For 18 films that contain lead I ran PBE calculations in Quantum ESPRESSO. The table shows the resulting ionisation energy and minimum direct gap.

| crystal | crystal structure | film | ionisation energy (eV) | minimum direct gap (eV) |
|---|---|---|---|---|
| Cs2PbCl6(110) | Fm-3m | 7.6 Å | 7.286 | 1.63 |
| PbSbAsO6(11-20) | P312 | 7.8 Å | 7.202 | 2.45 |
| CsPbBr3(100) | I4/mcm | 12.5 Å | 5.936 | 2.33 |
| Pb2TeSe(11-20) | R-3m | 4.5 Å | 4.820 | 1.39 |
| Pb5Se4S(100) | Immm | 8.7 Å | 4.767 | 1.14 |
| K2Si2Pb2O7(10-10) | P-3 | 5.0 Å | 4.739 | 3.26 |
| Pb6Se5S(010) | C2/m | 13.1 Å | 4.737 | 0.95 |
| Pb5Te2Se3(100) | C2/m | 12.9 Å | 4.683 | 0.67 |
| PbSe(110) | rock salt | 13.2 Å | 4.677 | 0.98 |
| Pb5TeS4(110) | C2/m | 8.2 Å | 4.632 | 1.15 |
| Sn4PbSe5(100) | I4/mmm | 8.6 Å | 4.579 | 0.89 |
| SnPbTeS(010) | Cm | 8.8 Å | 4.556 | 1.13 |
| Sn2Pb3S5(010) | C2/m | 8.4 Å | 4.523 | 1.21 |
| SiPbC2(11-20) | P6_3mc | 5.1 Å | 4.471 | 0.39 |
| Ge2SnPb(11-20) | P3m1 | 8.9 Å | 4.408 | 0.52 |
| Sn4PbTe2S3(11-20) | R3m | 6.5 Å | 4.402 | 0.62 |
| Sn4PbTe5(110) | I4/mmm | 9.7 Å | 4.250 | 0.39 |
| Si3Pb2C5(100) | C2 | 7.5 Å | 3.695 | 0.48 |

Of all the entries, Cs2PbCl6(110) comes out with the highest ionisation energy (7.286 eV), while the lowest ionisation energy belongs to Si3Pb2C5(100) (3.695 eV). As a rough trend, the entries with a higher ionisation energy also have a larger minimum direct gap. One case that doesn't fit is Pb6Se5S(010) compared with Sn2Pb3S5(010). The ionisation energy of Pb6Se5S(010) is 4.737 eV and that of Sn2Pb3S5(010) is 4.523 eV, but the minimum direct gap of Pb6Se5S(010) (0.95 eV) is smaller than the 1.21 eV of Sn2Pb3S5(010).